This table holds the distance to the site's neighbours and maximum gap near the Fermi level that I calculated for 11 point defects in crystals that contain boron. The calculations were done with GFN1-xTB in tblite.

| crystal | crystal structure | defect | mean distance to neighbours (Å) | max. gap near the Fermi level (eV) |
|---|---|---|---|---|
| AlB5N6 | Cm | P-doped, cell of 48 atoms | 1.8610 | 3.2 |
| BN | – | Al-doped, sheet, cell of 32 atoms | 1.7763 | 2.4 |
| B3PN2 | Cmc2_1 | 5.56% Si | 1.8514 | 1.9 |
| B3AsP2 | Imm2 | Te-doped, cell of 30 atoms | 2.2110 | 1.9 |
| B6AsP5 | Cm | 6.67% Si | 1.9826 | 1.8 |
| B3As2P | Imm2 | S-doped, cell of 30 atoms | 2.0021 | 1.7 |
| B5As2P3 | Imm2 | Ge-doped, cell of 30 atoms | 2.0596 | 1.6 |
| BP | R-3m | 3.12% Ge | 2.1220 | 1.1 |
| GaB4P5 | Cm | Si-doped, cell of 30 atoms | 2.0210 | 0.9 |
| BAs | zinc blende | Cl-doped, cell of 54 atoms | 2.3854 | 0.7 |
| GaB5As6 | Cm | Ge-doped, cell of 36 atoms | 2.0726 | 0.6 |

Of all the crystals, Cl-doped BAs has the largest distance to the site's neighbours, at 2.3854 Å, and Al-doped BN has the smallest, at 1.7763 Å. The distance to the site's neighbours and the maximum gap near the Fermi level tend to move in opposite directions: a larger distance to the site's neighbours usually comes with a smaller maximum gap near the Fermi level. This does not hold for Te-doped B3AsP2 and Si-doped GaB4P5. Although Te-doped B3AsP2 has the larger distance to the site's neighbours (2.2110 Å against 2.0210 Å), its maximum gap near the Fermi level of 1.9 eV is larger than that of Si-doped GaB4P5, 0.9 eV. P-doped AlB5N6 and B3PN2 with 5.56% Si have nearly the same distance to the site's neighbours (1.8610 Å and 1.8514 Å), but clearly different maximum gaps near the Fermi level: 3.2 eV and 1.9 eV.